# Minimum direct gap, effective hole mass and mean nearest-neighbour distance of crystals of three elements

This table collects calculated values for 7 crystals of three elements. The properties shown are minimum direct gap, effective hole mass and mean nearest-neighbour distance, and every value comes from MS0 calculations in VASP.

```json
[
  {"crystal": "In3AsP2 (Imm2)", "minimum direct gap (eV)": 0.616, "hole mass (mₑ)": 0.1, "mean nearest-neighbour distance (Å)": 2.5758},
  {"crystal": "Si5GeSn2 (Cmm2)", "minimum direct gap (eV)": 0.626, "hole mass (mₑ)": 0.2, "mean nearest-neighbour distance (Å)": 2.4440},
  {"crystal": "TiInAu (half-Heusler)", "minimum direct gap (eV)": 1.044, "hole mass (mₑ)": 0.9, "mean nearest-neighbour distance (Å)": 2.7098},
  {"crystal": "Al3AsP2 (Imm2)", "minimum direct gap (eV)": 2.142, "hole mass (mₑ)": 0.4, "mean nearest-neighbour distance (Å)": 2.3868},
  {"crystal": "GeSiC2 (P3m1)", "minimum direct gap (eV)": 3.771, "hole mass (mₑ)": 0.5, "mean nearest-neighbour distance (Å)": 1.9121},
  {"crystal": "ScGaO3 (R-3c)", "minimum direct gap (eV)": 4.295, "hole mass (mₑ)": 1.2, "mean nearest-neighbour distance (Å)": 1.9787},
  {"crystal": "LiScO2 (P6_3/mmc)", "minimum direct gap (eV)": 4.410, "hole mass (mₑ)": 1.2, "mean nearest-neighbour distance (Å)": 1.8404}
]
```

- Comparing any two crystals in the table, the one with the larger mean nearest-neighbour distance will usually have the smaller minimum direct gap. This is a general pattern rather than a rule without exceptions.
- TiInAu does not follow this pattern. Its mean nearest-neighbour distance of 2.7098 Å is larger than the 2.5758 Å of In3AsP2, yet its minimum direct gap, 1.044 eV, is larger than that of In3AsP2 (0.616 eV).
- Among these crystals, the mean nearest-neighbour distance is largest for TiInAu, where it reaches 2.7098 Å. It is smallest for LiScO2, at 1.8404 Å.